Table of mean nearest-neighbour distances, calculated with MACE-MPA-0 in MACE, covering 7 crystals of space group Im-3m. The mean atomic mass is not a calculated result but follows from the formula.

```
crystal      mean atomic mass (u)  mean nearest-neighbour distance (Å)
Ti12AlIn3N4                    50                                2.266
Re3MoO12                       53                                1.891
FeAu7                         179                                2.846
TeS3                           56                                2.748
NbW7                          172                                2.764
LaLu3Al4O12                    48                                1.999
CoRu7                          96                                2.630
```

There is a general tendency here for a larger mean nearest-neighbour distance to go with a higher mean atomic mass. Against the trend, Ti12AlIn3N4 has a mean atomic mass of 50 u, lower than the 53 u of Re3MoO12, even though its mean nearest-neighbour distance of 2.266 Å is larger than the 1.891 Å of Re3MoO12. The mean nearest-neighbour distance hardly differs between TeS3 (2.748 Å) and NbW7 (2.764 Å), yet the mean atomic mass does: 56 u against 172 u. Of all entries, FeAu7 shows the largest mean nearest-neighbour distance (2.846 Å) and Re3MoO12 the smallest (1.891 Å).